For 6 crystals that contain ruthenium, the table reports densities of states near the Fermi level as obtained from calculations with revPBE. These calculations were carried out in PySCF. All calculations start from structures that had been relaxed with PBEsol. Unlike the other columns, the mean atomic mass comes from the formula alone.

```
crystal     structure  mean atomic mass (u)  DOS within 0.2 eV of the Fermi level (states/eV per atom)
NbRuN2           Pmm2                    55                                                       0.50
LaGdRu4Si4       Cmmm                    81                                                       0.49
TiNbRuMo        F-43m                    84                                                       0.74
RuMo          WC type                    99                                                       0.89
Ta2NbRu3       P4/mmm                   126                                                       0.74
IrRu             C2/m                   147                                                       0.90
```

Across the table, the density of states near the Fermi level is highest for IrRu and lowest for LaGdRu4Si4. The two values are 0.90 states/eV per atom and 0.49 states/eV per atom. In most cases, a higher density of states near the Fermi level goes with a higher mean atomic mass. One exception concerns NbRuN2 and LaGdRu4Si4. Of the two, NbRuN2 has the higher density of states near the Fermi level, at 0.50 states/eV per atom compared with 0.49 states/eV per atom. Its mean atomic mass of 55 u is nevertheless lower than the 81 u found for LaGdRu4Si4. RuMo and IrRu have nearly the same density of states near the Fermi level, 0.89 states/eV per atom and 0.90 states/eV per atom. Their mean atomic masses differ clearly, at 99 u and 147 u.